Computed values of mean nearest-neighbour distance, bulk modulus, elastic constant C33 and density for crystals that contain nitrogen

The table lists the mean nearest-neighbour distance, bulk modulus, elastic constant C33 and density of 9 crystals that contain nitrogen, as calculated with LDA in the unnamed plane-wave code.

\begin{tabular}{lrrrr}
\hline
crystal & mean nearest-neighbour distance (Å) & bulk modulus (GPa) & C33 (GPa) & density (g/cm³) \\
\hline
BN (R3m) & 1.44 & 143.3 & 29.15 & 2.38 \\
ScTiN2 (P4/mmm) & 2.14 & 271.0 & 570.33 & 5.08 \\
AlGa2N3 (P3m1) & 1.90 & 205.8 & 401.78 & 5.35 \\
ScInN2 (P3m1) & 2.09 & 87.7 & 84.67 & 5.52 \\
MgSnN2 (R3m) & 2.03 & 129.9 & 242.37 & 5.19 \\
Hf4CN2 (I4/mmm) & 2.21 & 240.8 & 420.09 & 13.76 \\
MgGeN2 (R3m) & 1.86 & 148.6 & 319.32 & 4.46 \\
Sc3In2N5 (R-3m) & 2.23 & 214.4 & 392.78 & 6.33 \\
MgSiN2 (R3m) & 1.77 & 168.2 & 369.85 & 3.16 \\
\hline
\end{tabular}

- Of all entries, the bulk modulus is highest for ScTiN2 (271.0 GPa) and lowest for ScInN2 (87.7 GPa).
- Crystals with a higher bulk modulus tend to have a higher elastic constant C33 as well.
- An exception is formed by BN and ScInN2: the bulk modulus of BN (143.3 GPa) is higher than that of ScInN2 (87.7 GPa), yet its elastic constant C33 (29.15 GPa) is lower than that of ScInN2 (84.67 GPa).
- When one element is replaced by its heavier group homologues, as in MgSiN2 168.2 GPa, MgGeN2 148.6 GPa, MgSnN2 129.9 GPa, the bulk modulus is found to decrease at each step.